Computed longitudinal speed of sound and elastic constant C12 of crystals of space group R32 that contain oxygen

The table lists the longitudinal speed of sound and elastic constant C12 of 8 crystals of space group R32 that contain oxygen, calculated at the rigid-ion Morse level with LAMMPS.

```
crystal  longitudinal speed of sound (km/s)  C12 (GPa)
ScAlO3                                9.694        181
AlFeO3                                9.286        177
MgSiO3                                9.271        178
MgGeO3                                8.141        139
ZnSiO3                                7.784        188
SiO2                                  6.837         35
ZnSnO3                                6.139        113
GeO2                                  5.030         29
```

The longitudinal speed of sound generally follows the elastic constant C12, being higher in crystals whose elastic constant C12 is higher. One departure from the trend concerns ZnSiO3 and AlFeO3: the elastic constant C12 of ZnSiO3 is higher (188 GPa versus 177 GPa), yet its longitudinal speed of sound (7.784 km/s) is lower than that of AlFeO3 (9.286 km/s). The highest elastic constant C12 in the table, 188 GPa, belongs to ZnSiO3, and the lowest, 29 GPa, to GeO2.